### Table of defect formation energy, maximum gap near the Fermi level and maximum shift of a host atom for nitrogen vacancies

Using VASP 6.6.1 with PBE, we computed the defect formation energy, maximum gap near the Fermi level and maximum shift of a host atom of 18 nitrogen vacancies. The results are listed in the table.

```
crystal     crystal structure                                                     defect  defect formation energy (eV)  max. gap near the Fermi level (eV)  max. shift of a host atom (Å)
YScAlN3                    Pm                  N vacancy (site 3 of 6), cell of 23 atoms                          3.14                               0.262                           0.12
YSc2N3                   P2/m                  N vacancy (site 2 of 4), cell of 23 atoms                          3.10                               0.272                           0.12
Sc4AlIn2N7                R3m                  N vacancy (site 4 of 7), cell of 41 atoms                          3.78                               0.344                           0.10
Sc3InN4                  Pmmm                  N vacancy (site 1 of 3), cell of 31 atoms                          3.71                               0.355                           0.09
Y3GaN4                   P3m1                  N vacancy (site 3 of 4), cell of 31 atoms                          1.27                               0.394                           0.12
Sc6GaIn2N9              P-31m                  N vacancy (site 3 of 3), cell of 35 atoms                          3.73                               0.402                           0.11
Sc2AlGaN4                 R3m                 N vacancy (next to 6 Sc), cell of 31 atoms                          3.99                               0.468                           0.05
Sc4InN5                  C2/m        N vacancy (next to 2 In and 4 Sc), cell of 29 atoms                          2.12                               0.475                           0.14
YSc3In2N6                Pmm2                  N vacancy (site 5 of 6), cell of 23 atoms                          2.14                               0.480                           0.13
Sc4AlN5                  C2/m        N vacancy (next to 2 Al and 4 Sc), cell of 29 atoms                          3.01                               0.526                           0.12
Sc3In2N5                 C2/m        N vacancy (next to 4 In and 2 Sc), cell of 29 atoms                          1.76                               0.610                           0.12
InAlN2                   P3m1                  N vacancy (site 4 of 6), cell of 35 atoms                          0.95                               0.859                           0.16
ScAl2In3N6               P3m1        N vacancy (next to 3 Al and 1 In), cell of 35 atoms                          3.08                               0.925                           0.37
ScAl2InN4                P3m1        N vacancy (next to 3 Al and 1 Sc), cell of 31 atoms                          4.27                               0.973                           0.11
AlGaIn2N4                  Cm                  N vacancy (site 6 of 8), cell of 31 atoms                          2.54                               1.273                           0.40
AlGaInN3                   Cm  N vacancy (next to 1 Al, 2 Ga and 1 In), cell of 35 atoms                          2.76                               1.571                           0.73
Si3N4                  P6_3/m                  N vacancy (site 1 of 2), cell of 41 atoms                          3.64                               2.346                           0.08
AlN                  wurtzite                                N vacancy, cell of 47 atoms                          3.13                               2.862                           0.08
```

Within this set of crystals, maximum gap near the Fermi level and maximum shift of a host atom showed no clear connection. At the top end, the maximum gap near the Fermi level of the N vacancy in AlN was 2.862 eV. At the bottom end was the N vacancy in YScAlN3, with a maximum gap near the Fermi level of 0.262 eV. The mean maximum gap near the Fermi level was 0.508 eV for the 12 crystals that contain scandium and 1.551 eV for the remaining ones. Each defect was neutral, and its energy was calculated for atoms exchanged with the pure elements.